Collected below are the lattice parameter b and minimum direct gap of 9 crystals of space group P2/c that contain oxygen, obtained from PBEsol calculations carried out with the unnamed plane-wave code.

| crystal | b (Å) | minimum direct gap (eV) |
|---|---|---|
| YNbO4 | 5.40 | 3.733 |
| YTaO4 | 5.42 | 4.447 |
| TaAlO4 | 5.45 | 3.914 |
| HfTiO4 | 5.48 | 2.924 |
| NbGaO4 | 5.57 | 3.247 |
| LaNbO4 | 5.66 | 3.579 |
| ScNbO4 | 5.66 | 3.587 |
| ZnMoO4 | 5.72 | 2.186 |
| NbTlO4 | 5.90 | 2.361 |

At the upper end of the lattice parameter b values stands NbTlO4 with 5.90 Å. The lower end is held by YNbO4, with 5.40 Å. A larger minimum direct gap generally goes along with a smaller lattice parameter b in this table.

Counter to this trend, the minimum direct gap of ScNbO4 (3.587 eV) is larger than that of HfTiO4 (2.924 eV), and yet the lattice parameter b of ScNbO4 (5.66 Å) is larger than that of HfTiO4 (5.48 Å). Replacing one element by the next member below it in the same group, as in ScNbO4 5.66 Å, YNbO4 5.40 Å, LaNbO4 5.66 Å, does not shift the lattice parameter b the same way at every step.